# Table of point defects in crystals that contain nitrogen with maximum gap near the Fermi level and maximum atomic spin moment

The table lists maximum gap near the Fermi level and maximum atomic spin moment for 6 point defects in crystals that contain nitrogen. I calculated all values with rVV10 in the unnamed code.

```
crystal  crystal structure                                     defect  max. gap near the Fermi level (eV)  max. spin moment of an atom (μB)
BN                   P-6m2                                    3.12% C                                 3.1                              0.21
AlB6N7                  R3                  C-doped, cell of 56 atoms                                 2.2                              0.24
HgCN2               P2_1/c                 Cu-doped, cell of 32 atoms                                 1.0                              0.47
AlB5N6                  Cm  N vacancy (site 1 of 6), cell of 35 atoms                                 1.0                              0.06
PdN2O6              P2_1/c                 Ge-doped, cell of 36 atoms                                 0.6                              0.41
AgNO2                 Imm2                  S-doped, cell of 32 atoms                                 0.5                              0.13
```

Of all entries, BN with 3.12% C has the largest maximum gap near the Fermi level (3.1 eV) and S-doped AgNO2 the smallest (0.5 eV). I find no clear relation between the maximum gap near the Fermi level and the maximum atomic spin moment in this table. The 3 crystals that contain boron have a mean maximum gap near the Fermi level of 2.1 eV. The others average 0.7 eV.